This table brings together 7 crystals of three elements and reports their minimum direct gaps, which we compute with AM05 in Quantum ESPRESSO 7.5. Before these calculations, the crystal structures had been relaxed with PBEsol. Unlike the other columns, the mean atomic mass needs no calculation, since the formula fixes it.

```
crystal   structure  minimum direct gap (eV)  mean atomic mass (u)
Li2CuBr3      P-3m1                      2.0                 52.86
MgZn2Se3      I-4m2                      1.7                 65.33
GePb2O6          C2                      0.4                 64.78
AlGa5P6          Cm                      1.4                 46.79
MnZnO3          R32                      1.1                 33.66
Cd5Se2S3        R3m                      0.7                 81.62
BeCd3O4       I-42m                      0.4                 51.28
```

Averaged over the 3 crystals that contain oxygen, the minimum direct gap comes to 0.6 eV, compared with 1.4 eV for the rest. Knowing the minimum direct gap of a crystal here tells little about its mean atomic mass.